### Crystals that contain barium and their calculated volume per atom, minimum direct gap and density

For 7 crystals that contain barium, the following table gives the volume per atom, minimum direct gap and density as calculated with SCAN in VASP 6.6.1. The column for mean atomic mass comes from the formula alone and not from the calculations.

| crystal | structure | volume per atom (Å³) | minimum direct gap (eV) | mean atomic mass (u) | density (g/cm³) |
|---|---|---|---|---|---|
| BaSrHf2O6 | P4/mmm | 14.006 | 4.449 | 67.79 | 8.04 |
| BaSrHfGeO6 | F-43m | 12.623 | 4.900 | 57.21 | 7.53 |
| Ba2LaTaO6 | R-3 | 16.077 | 4.256 | 69.05 | 7.13 |
| BaAl2Te4 | I422 | 35.795 | 2.099 | 100.24 | 4.65 |
| Ba3SeS2 | P-6m2 | 34.054 | 2.603 | 92.51 | 4.51 |
| BaH2 | fluorite | 21.308 | 2.335 | 46.45 | 3.62 |
| KBaI2Br | P4/mmm | 56.080 | 3.986 | 102.03 | 3.02 |

- The minimum direct gap is largest for BaSrHfGeO6, at 4.900 eV, and smallest for BaAl2Te4, at 2.099 eV.
- The table shows a general tendency for the volume per atom to decrease as the minimum direct gap increases, although not in every case.
- KBaI2Br and BaH2 go against this tendency: KBaI2Br has the larger minimum direct gap (3.986 eV against 2.335 eV), yet its volume per atom is larger (56.080 Å³ against 21.308 Å³).
- Averaged over the 3 crystals that contain oxygen, the minimum direct gap is 4.535 eV, compared with 2.756 eV for the rest.